# Mean nearest-neighbour distance and surface energy of films with (11-20) faces

Below are mean nearest-neighbour distance and surface energy for 13 films with (11-20) faces. These are calculated values, obtained with SevenNet-l3i5 in SevenNet 0.13.0.

| crystal | crystal structure | film | mean nearest-neighbour distance (Å) | surface energy (J/m²) |
|---|---|---|---|---|
| ScAlO3(11-20) | R3c | 7.6 Å | 1.90 | 1.43 |
| Cs2O(11-20) | R-3m | 6.4 Å | 2.64 | 0.23 |
| AlBAs2(11-20) | R3m | 16.7 Å | 2.19 | 0.36 |
| GaInSbP(11-20) | P3m1 | 4.3 Å | 2.46 | 0.23 |
| Ga2In3AsP4(11-20) | R3m | 4.1 Å | 2.41 | 0.47 |
| VN(11-20) | WC type | 6.8 Å | 1.99 | 2.97 |
| TlSbTe2(11-20) | R-3m | 6.7 Å | 3.11 | 0.34 |
| ZnTe(11-20) | wurtzite | 6.5 Å | 2.62 | 0.21 |
| InAlN2(11-20) | P3m1 | 10.0 Å | 1.94 | 1.16 |
| MnCdTe2(11-20) | R3m | 9.2 Å | 2.74 | 0.23 |
| CdGeN2(11-20) | R3m | 10.0 Å | 1.93 | 0.46 |
| ZnBeO2(11-20) | P3m1 | 4.5 Å | 1.67 | 0.69 |
| TiCrC2(11-20) | R-3m | 8.8 Å | 1.97 | 2.48 |

A higher surface energy tends to go with a smaller mean nearest-neighbour distance. This is a tendency, not a strict rule. Compare VN(11-20) with ZnBeO2(11-20). The surface energy is 2.97 J/m² for VN(11-20) and 0.69 J/m² for ZnBeO2(11-20). The mean nearest-neighbour distance is 1.99 Å for VN(11-20) and 1.67 Å for ZnBeO2(11-20), so VN(11-20) has the larger mean nearest-neighbour distance despite its higher surface energy. For VN(11-20) the surface energy is 2.97 J/m², the highest value here. For ZnTe(11-20) it is 0.21 J/m², the lowest value.